## Crystals of space group P-3m1 that contain oxygen: effective electron mass, effective hole mass and band gap

The table covers 6 crystals of space group P-3m1 that contain oxygen. Their effective electron mass, effective hole mass and band gap were not measured but calculated, using LDA as implemented in GPAW 26.7.0. All crystal structures came from an earlier relaxation with PBEsol. The mean atomic mass in the table was not a result of the calculations but followed from the formula.

```
crystal     electron mass (mₑ)  mean atomic mass (u)  hole mass (mₑ)  band gap (eV)
BaSr2Ti3O9               0.542                    40             1.1            1.8
YGa2InO6                 0.294                    44             1.9            1.9
YAl2InO6                 0.414                    35             1.6            2.6
Ba3HfTi2O9               0.600                    55             1.1            2.1
Ba3Hf2TiO9               0.635                    64             1.2            2.6
ScAl2InO6                0.444                    31             1.6            2.9
```

The 3 crystals that contain indium averaged 1.7 mₑ in effective hole mass, while all other crystals averaged 1.1 mₑ. In most pairs of crystals, the one with the larger effective electron mass had the smaller effective hole mass. Not every pair followed it. Ba3Hf2TiO9 had a larger effective electron mass than BaSr2Ti3O9 (0.635 mₑ against 0.542 mₑ), but an effective hole mass of 1.2 mₑ, which was larger than the 1.1 mₑ of BaSr2Ti3O9.

Band gaps calculated with LDA are usually smaller than measured ones.